### Computed maximum zone-centre phonon frequency without LO shift, band gap, volume per atom and minimum optical phonon frequency across crystals that contain arsenic

Collected below are 8 crystals that contain arsenic and their maximum zone-centre phonon frequency without LO shift, band gap, volume per atom and minimum optical phonon frequency, each value the result of a PBE calculation in CP2K.

| crystal | max. phonon at Γ, no LO shift (cm⁻¹) | band gap (eV) | volume per atom (Å³) | min. optical phonon at Γ (cm⁻¹) |
|---|---|---|---|---|
| Al4Sb3As (P-43m) | 344.4 | 0.7 | 28.61 | 71 |
| CaPd2As2 (I4/mmm) | 230.3 | 0.0 | 19.67 | 33 |
| ScAlAsP (Pmm2) | 359.2 | 0.8 | 24.82 | 88 |
| GaAl3As4 (Amm2) | 370.5 | 1.0 | 23.76 | -117 |
| Ba3BiAs (P6_3/mmc) | 198.8 | 0.0 | 45.04 | -32 |
| AlGaBAs3 (P3m1) | 614.0 | 0.2 | 20.51 | 86 |
| NiAs (NiAs type) | 283.2 | 0.0 | 14.69 | 122 |
| Bi4As (I4/mmm) | 84.1 | 0.0 | 30.25 | -34 |

As a rule, band gap and maximum zone-centre phonon frequency without LO shift rise together in this table. Not every pair fits. With a band gap of 0.8 eV, ScAlAsP is ahead of AlGaBAs3 at 0.2 eV, but its maximum zone-centre phonon frequency without LO shift of 359.2 cm⁻¹ is lower than the 614.0 cm⁻¹ of AlGaBAs3. Split the table in two. The 4 crystals that contain aluminium average 0.7 eV in band gap, the remainder 0.0 eV.

As a rule, PBE gives band gaps that are smaller than those found by measurement. Where a frequency in this table carries a minus sign, it stands for an imaginary frequency. That is the signal that this arrangement of atoms is not a stable one.